The table lists the bulk modulus, volume per atom, Poisson's ratio and shear modulus of 7 crystals that contain palladium. All values were calculated with PBE in VASP 6.6.1.

```
crystal              bulk modulus (GPa)  volume per atom (Å³)  Poisson's ratio  shear modulus (GPa)
CoPdSiGe (P4mm)                     153                13.705             0.37                42.33
PdSi (CsCl type)                    151                14.382             0.42                24.78
PdIr (P4/mmm)                       255                14.798             0.30               114.60
Pd3Rh (Cu3Au type)                  188                14.966             0.34                67.80
CaPd2 (cubic Laves)                  94                19.324             0.32                37.53
SrGa2Pd2 (I4/mmm)                    63                20.797             0.40                13.66
Rb4PdPtC4 (C2/m)                     33                27.267             0.31                14.70
```

Where the bulk modulus is higher, the volume per atom is mostly smaller. PdIr and CoPdSiGe go against this. Although PdIr has the higher bulk modulus of the two (255 GPa and 153 GPa), its volume per atom of 14.798 Å³ is larger than the 13.705 Å³ of CoPdSiGe. The volume per atom is largest for Rb4PdPtC4, at 27.267 Å³, and smallest for CoPdSiGe, at 13.705 Å³.